In this experiment the minimum direct gap, lattice parameter b and volume per atom of 14 crystals of space group Amm2 were computed with PBE+U, and SIESTA 5.4.2 was used for all runs. The table collects the results.

```
crystal,minimum direct gap (eV),b (Å),volume per atom (Å³)
Ta3VS10,0.5,8.3662,28.200
Ta3VO10,2.1,7.0773,16.628
Ba2TiPbO6,0.7,6.0510,15.410
TiSnPb2O6,1.7,7.8566,14.962
Zr2SnPb3O9,2.8,5.8988,14.876
Ba2ZrTiO6,2.9,5.9057,14.399
Ba2HfTiO6,2.8,5.8789,14.234
Ba2TiSnO6,1.8,5.8757,14.221
HfTiPb2O6,2.4,8.1481,13.780
Mg2CrWO8,2.8,5.7163,13.316
Mg2CrMoO8,2.8,5.6945,13.246
PbTiO3,2.3,5.6526,12.843
Mg2CrSeO8,2.6,5.5394,12.784
CaTiO3,2.9,5.5112,11.983
```

In the volume per atom column, the top value is found for Ta3VS10 and the bottom value for CaTiO3, 28.200 Å³ and 11.983 Å³ respectively. Crystals with a larger volume per atom tend to have a larger lattice parameter b as well. Compare Zr2SnPb3O9 with HfTiPb2O6: although Zr2SnPb3O9 has the larger volume per atom, 14.876 Å³ as opposed to 13.780 Å³, its lattice parameter b (5.8988 Å) is smaller than that of HfTiPb2O6 (8.1481 Å).